For 10 cadmium-doped crystals that contain zinc, the distance to the site's neighbours and substitution energy were calculated with r2SCAN+rVV10 in the unnamed code. The results are given below.

```
crystal     crystal structure                      defect  mean distance to neighbours (Å)  substitution energy (eV)
ZrZn2             cubic Laves  Cd-doped, cell of 24 atoms                           2.6543                      0.61
Zn3Hg2Se5                 R3m  Cd-doped, cell of 30 atoms                           2.6374                      0.13
ZnCu2GeS4               I-42m  Cd-doped, cell of 40 atoms                           2.5146                      0.40
Cu2ZnSnS4               I-42m  Cd-doped, cell of 40 atoms                           2.5108                      0.43
TiZnO3                    R3c  Cd-doped, cell of 40 atoms                           2.2827                      0.89
ZnO                 rock salt  Cd-doped, cell of 32 atoms                           2.2480                      1.07
Mg3Zn2O5               I4/mmm  Cd-doped, cell of 50 atoms                           2.2408                      4.13
Zn2GaNO2               Cmc2_1  Cd-doped, cell of 36 atoms                           2.1567                      3.99
ZnAg2SiO4                  Pc  Cd-doped, cell of 32 atoms                           2.1546                      1.04
MgZnGeSnO6                 R3  Cd-doped, cell of 40 atoms                           2.1380                      0.89
```

Ranked by substitution energy, the crystals largely fall in the reverse order in distance to the site's neighbours, but the match is not exact. One exception is Cd-doped Mg3Zn2O5 compared with Cd-doped MgZnGeSnO6. Its substitution energy of 4.13 eV exceeds the 0.89 eV of Cd-doped MgZnGeSnO6, while its distance to the site's neighbours of 2.2408 Å is larger than the 2.1380 Å of Cd-doped MgZnGeSnO6. A further case concerns Cd-doped ZrZn2 and Cd-doped ZnCu2GeS4. Here Cd-doped ZrZn2 has the higher substitution energy, 0.61 eV against 0.40 eV for Cd-doped ZnCu2GeS4, and its distance to the site's neighbours (2.6543 Å) is still larger than that of Cd-doped ZnCu2GeS4 (2.5146 Å).

The energies refer to neutral defects and to exchange of atoms with the pure elements.